# Overview of maximum atomic spin moments in crystals that contain sodium

For this table we calculated the maximum atomic spin moments of 8 crystals that contain sodium, using PBE as implemented in VASP 6.6.1. Structure relaxation was done in an earlier step, using PBEsol. Keep in mind that the mean atomic mass comes from the chemical formula, not from the calculations.

```
crystal,structure,mean atomic mass (u),max. spin moment of an atom (μB)
NaMnH4,Cmmm,13.66,2.8
Na2IrO3,C2/m,47.70,0.6
Na6MnO4,P6_3mc,23.35,4.1
KNaVF6,F-43m,25.22,1.0
NaFeO2,C2/m,27.71,3.7
Na4Mn4As3P,Pmm2,47.29,1.8
NaTiIN,R3m,52.94,0.8
NaTiBrN,R3m,41.19,0.8
```

- As a rule of thumb for this set, the larger the maximum atomic spin moment, the lower the mean atomic mass, with some exceptions.
- One exception is Na6MnO4. Its maximum atomic spin moment is larger than that of NaMnH4 (4.1 μB against 2.8 μB), yet its mean atomic mass is higher (23.35 u against 13.66 u).
- Grouping the rows helps here: the crystals that contain manganese, 3 in all, have a mean maximum atomic spin moment of 2.9 μB, and the others have a mean of 1.4 μB.